Table contents: band gap and electron affinity of 11 single layers, from PBEsol calculations performed with GPAW 26.7.0. Structural relaxation was performed with PBE before the property calculations.

```
crystal	band gap (eV)	electron affinity (eV)
AsN	1.829	3.3
SbAsN2	1.768	3.2
WSe2	1.561	3.5
YGeSbSe4	1.198	4.6
ScBi2SbTe4Se2	0.930	4.4
Ge6Pb2Se5S3	0.923	3.9
GeBiSbTe2Se2	0.851	4.7
ScBiTeSe2	0.820	5.1
Sb2Se3	0.703	4.6
Sb2Te3	0.689	4.3
HfSe2	0.502	5.1
```

Averaged over the 8 crystals that contain selenium, the electron affinity is 4.5 eV. The other crystals average 3.6 eV. Crystals with a larger electron affinity tend to have a smaller band gap. Compared with Sb2Te3, GeBiSbTe2Se2 has a larger electron affinity (4.7 eV against 4.3 eV), while its band gap is larger (0.851 eV against 0.689 eV).